Crystals that contain phosphorus: mean nearest-neighbour distance, band gap, formation energy and Poisson's ratio

Using Quantum ESPRESSO and the LDA method, we computed the mean nearest-neighbour distance, band gap, formation energy and Poisson's ratio for 17 crystals that contain phosphorus, and the table gathers them in one place.

| crystal | structure | mean nearest-neighbour distance (Å) | band gap (eV) | formation energy (eV/atom) | Poisson's ratio |
|---|---|---|---|---|---|
| Al2PN | P-4m2 | 2.043 | 0.00 | -0.872 | 0.292 |
| Y4AsP3 | Pm-3m | 2.797 | 0.00 | -1.688 | 0.226 |
| B2PN | P-4m2 | 1.716 | 0.35 | -0.486 | 0.148 |
| NbP | I4_1md | 2.506 | 0.00 | -1.117 | 0.270 |
| In3As2P | I-4m2 | 2.571 | 0.00 | -0.200 | 0.300 |
| Al2AsP | I-42d | 2.377 | 1.33 | -0.534 | 0.273 |
| La4As3P | Pm-3m | 3.018 | 0.00 | -1.542 | 0.258 |
| In3AsP2 | I-4m2 | 2.541 | 0.21 | -0.206 | 0.296 |
| Y4As3P | Pm-3m | 2.832 | 0.00 | -1.645 | 0.229 |
| GaBP2 | P-4m2 | 2.088 | 0.17 | -0.214 | 0.214 |
| TaP | I4_1md | 2.495 | 0.00 | -1.040 | 0.267 |
| Al3As2P | I-4m2 | 2.402 | 1.30 | -0.506 | 0.272 |
| Ga3As2P | I-4m2 | 2.387 | 0.90 | -0.338 | 0.246 |
| WP | WC type | 2.434 | 0.00 | -0.515 | 0.253 |
| Al4AsP3 | R3m | 2.361 | 1.17 | -0.564 | 0.274 |
| BP | zinc blende | 1.946 | 1.15 | -0.452 | 0.136 |
| Al4As3P | P-43m | 2.397 | 1.20 | -0.498 | 0.271 |

The Poisson's ratio ranges from 0.136 for BP up to 0.300 for In3As2P. In this table, the Poisson's ratio and the mean nearest-neighbour distance show no clear relation to each other. Along Al3As2P 0.272, Ga3As2P 0.246, In3As2P 0.300, which differ only in one element from the same group, the Poisson's ratio neither rises nor falls all the way through.